A table of distance to the site's neighbours and density of states near the Fermi level for point defects in crystals that contain hafnium

Here we have 10 point defects in crystals that contain hafnium. For each one the table gives the distance to the site's neighbours and density of states near the Fermi level. These are calculated values, from PBEsol runs in Quantum ESPRESSO 7.5.

```
crystal	crystal structure	defect	mean distance to neighbours (Å)	DOS within 0.4 eV of the Fermi level (states/eV per atom)
ZrHf2Ti4N7	I4mm	14.3% Cl	2.756	0.42
HfTaC2	P4/mmm	O-doped, cell of 32 atoms	2.366	0.26
HfTi2CN2	Immm	10% Bi	2.348	0.31
HfC	I4/mmm	25% N, +1% biaxial strain in the (001) plane	2.312	0.18
Hf5TiC2N4	C2/m	20% Zr	2.290	0.28
HfTiN2	P3m1	16.7% O	2.245	0.38
Hf2CN	R-3m	12.5% Ti	2.239	0.24
Hf2Nb2PC2N	I4/mmm	B-doped, cell of 32 atoms	2.237	0.37
HfTiBN	R3m	25% C	2.222	0.28
HfMoN2	P-6m2	25% V	2.121	0.54
```

In this table, knowing the density of states near the Fermi level of a crystal tells you little about its distance to the site's neighbours. The two are not clearly linked. Start with the extremes. HfMoN2 with 25% V has the highest density of states near the Fermi level in the table, at 0.54 states/eV per atom. HfC with 25% N has the lowest, at 0.18 states/eV per atom.